This table covers 10 crystals of space group Pbcn. Their band gaps were calculated with RPBE using SIESTA. Relaxed structures served as input, obtained beforehand with PBEsol. Mean atomic masses in the table come directly from the formulas, not from the calculations.

| crystal | band gap (eV) | mean atomic mass (u) |
|---|---|---|
| ZnSe2O5 | 2.986 | 38 |
| Ga2O3 | 2.609 | 37 |
| Sc2O3 | 3.671 | 28 |
| W2C | 0.000 | 127 |
| Y2O3 | 4.407 | 45 |
| Al2O3 | 5.631 | 20 |
| TiO2 | 2.665 | 27 |
| In2O3 | 1.075 | 56 |
| ZnS2O5 | 3.464 | 26 |
| SnO2 | 1.232 | 50 |

Of the crystals listed, Al2O3 has the largest band gap, 5.631 eV, and W2C the smallest, 0.000 eV. Crystals with a higher mean atomic mass tend to have a smaller band gap. Against the trend, Y2O3 combines a higher mean atomic mass than TiO2 (45 u versus 27 u) with a larger band gap (4.407 eV versus 2.665 eV). Replacing one element by the next in its group lowers the band gap at each step: Al2O3 5.631 eV, Ga2O3 2.609 eV, In2O3 1.075 eV.